Substitution energy and distance to the site's neighbours for a set of point defects in crystals that contain aluminium

Below you will find 17 point defects in crystals that contain aluminium, together with their substitution energy and distance to the site's neighbours. These numbers were calculated using UPET and PET-MAD-S 1.6.

```
crystal      crystal structure                                                              defect  substitution energy (eV)  mean distance to neighbours (Å)
AlInSbP                   P3m1                                          Pb-doped, cell of 36 atoms                       1.1                             2.79
BaAl4                   I4/mmm                                          Rb-doped, cell of 25 atoms                       2.0                             3.58
Al2Ga3As2P3                 Cm                                           S-doped, cell of 30 atoms                      −0.7                             2.45
Al2SbAs                  P-4m2                                          Sn-doped, cell of 32 atoms                       2.1                             2.64
AlGaInSb3                 P3m1  Zn-doped, +1% biaxial strain in the (0001) plane, cell of 24 atoms                       0.3                             2.65
Zr6AlSn                   Pm-3                                          Zn-doped, cell of 32 atoms                       0.7                             3.12
Sc3AlN4                   Cmmm                                           C-doped, cell of 32 atoms                       4.0                             2.19
Al2In2AsP3                Pmm2                                          Zn-doped, cell of 32 atoms                       0.9                             2.40
TiTaAl4                   Imma                                          Sn-doped, cell of 24 atoms                       1.2                             2.86
TiAl2                 I4_1/amd                                          Mo-doped, cell of 24 atoms                       0.6                             2.81
TiTaAl2                   Cmmm                                          Zr-doped, cell of 36 atoms                      −0.3                             2.90
Al3GaAsP3                 Pmm2                                          Sn-doped, cell of 32 atoms                       1.1                             2.51
AlB2                    P6/mmm                                          Zn-doped, cell of 24 atoms                       0.8                             2.40
Al5AuW2                 P4/mmm                                          Li-doped, cell of 32 atoms                      −0.6                             2.71
MgAl3                     Cmmm                                          Pb-doped, cell of 32 atoms                       0.7                             3.03
LaAlNi4                  P-6m2                                          Cd-doped, cell of 36 atoms                       1.4                             2.57
Al4CuRh                   I422                                          Zn-doped, cell of 24 atoms                       0.4                             2.98
```

The highest substitution energy in this table is that of C-doped Sc3AlN4, 4.0 eV, while the lowest is that of S-doped Al2Ga3As2P3, −0.7 eV. For these crystals, the distance to the site's neighbours and the substitution energy do not appear to be related in any clear way.

Here the defects carry no charge, and atoms are taken from or given to the pure elements.